The density, volume per atom and formation energy tabulated here were calculated for 13 crystals of space group C2. The calculations used PET-OMat-S and were run in UPET. The mean atomic mass is not a calculated result but follows directly from the chemical formula.

\begin{tabular}{lrrrr}
\hline
crystal & density (g/cm³) & volume per atom (Å³) & formation energy (eV/atom) & mean atomic mass (u) \\
\hline
TaInAs & 10.5 & 19.578 & 0.061 & 123.56 \\
GeSnPb6C4 & 8.4 & 24.365 & 1.172 & 123.55 \\
Cd4Hg2Te4SeS & 6.1 & 33.655 & -0.372 & 122.69 \\
TaGaAs & 10.9 & 16.553 & -0.209 & 108.53 \\
TaAlAs & 9.5 & 16.445 & -0.239 & 94.28 \\
Al3GaOs2 & 10.3 & 14.266 & -0.437 & 88.52 \\
BeCu2GeTe2Se2 & 5.5 & 23.434 & -0.253 & 77.73 \\
V2Mo8Si3Ge3 & 8.4 & 14.486 & -0.315 & 73.23 \\
TaNb3P4 & 7.5 & 16.098 & -0.968 & 72.95 \\
Si6Ge7Sn & 4.1 & 22.874 & 0.040 & 56.83 \\
Fe3RuN & 8.2 & 11.377 & 0.199 & 56.52 \\
Fe3Ni3C2 & 7.7 & 9.885 & 0.056 & 45.95 \\
Si3GeC2 & 3.7 & 13.583 & 0.197 & 30.15 \\
\hline
\end{tabular}

Crystals with a larger volume per atom tend, on the whole, to have a higher mean atomic mass as well. One departure from the trend involves Si6Ge7Sn and Al3GaOs2. The volume per atom is 22.874 Å³ for Si6Ge7Sn and 14.266 Å³ for Al3GaOs2, whereas the mean atomic mass is 56.83 u and 88.52 u respectively, so the mean atomic mass of Si6Ge7Sn is lower despite its larger volume per atom. Along the series TaAlAs 16.445 Å³, TaGaAs 16.553 Å³, TaInAs 19.578 Å³, in which a single element is replaced by the one below it in the same group, the volume per atom rises at every step.